# Crystals of three elements: elastic constant C13, longitudinal speed of sound and mean nearest-neighbour distance

I computed elastic constant C13, longitudinal speed of sound and mean nearest-neighbour distance for 14 crystals of three elements with MACE-MPA-0+D3(BJ), using MACE 0.3.16. The results are in the table.

\begin{tabular}{lrrrr}
\hline
crystal & structure & C13 (GPa) & longitudinal speed of sound (km/s) & mean nearest-neighbour distance (Å) \\
\hline
Al5InP6 & P31m & 52.9 & 7.149 & 2.3736 \\
LiBrO3 & R3m & 2.6 & 3.530 & 1.7421 \\
ScGa3O6 & R3 & 117.3 & 7.208 & 1.9501 \\
ScInN2 & R3m & 84.5 & 5.985 & 2.1120 \\
Hg4Te3Se & R3m & 26.1 & 2.692 & 2.7798 \\
Zr3Si3N8 & R3 & 86.4 & 7.051 & 1.8070 \\
ZnHgSe2 & P3m1 & 38.0 & 3.279 & 2.5379 \\
Y4As2Se3 & P-6m2 & 26.3 & 3.743 & 2.8161 \\
AlBN2 & P3m1 & 89.4 & 11.019 & 1.6294 \\
Sn2TeS3 & R-3m & 27.1 & 3.713 & 2.6373 \\
ScAlO3 & P6\_3/mmc & 141.5 & 9.411 & 1.9161 \\
CdHg4S5 & I-4m2 & 51.8 & 3.248 & 2.5589 \\
Zn2TeSe & P3m1 & 31.5 & 3.856 & 2.5038 \\
Si7SnC8 & P3m1 & 78.8 & 10.199 & 1.9002 \\
\hline
\end{tabular}

AlBN2 has the highest longitudinal speed of sound in the table, 11.019 km/s. Hg4Te3Se has the lowest, 2.692 km/s. Crystals with a higher longitudinal speed of sound mostly have a higher elastic constant C13 too.

Y4As2Se3 and CdHg4S5 go against this. Y4As2Se3 has the higher longitudinal speed of sound (3.743 km/s against 3.248 km/s), yet its elastic constant C13 is lower: 26.3 GPa against 51.8 GPa. A further case is Al5InP6 and ScInN2. Al5InP6 has a higher longitudinal speed of sound than ScInN2 (7.149 km/s vs. 5.985 km/s), while its elastic constant C13 is lower (52.9 GPa vs. 84.5 GPa). I split the table: 3 crystals contain aluminium, with a mean longitudinal speed of sound of 9.193 km/s. The rest have a mean of 4.955 km/s. Al5InP6 and ScGa3O6 have nearly the same longitudinal speed of sound, 7.149 km/s and 7.208 km/s, but clearly different elastic constants C13: 52.9 GPa and 117.3 GPa.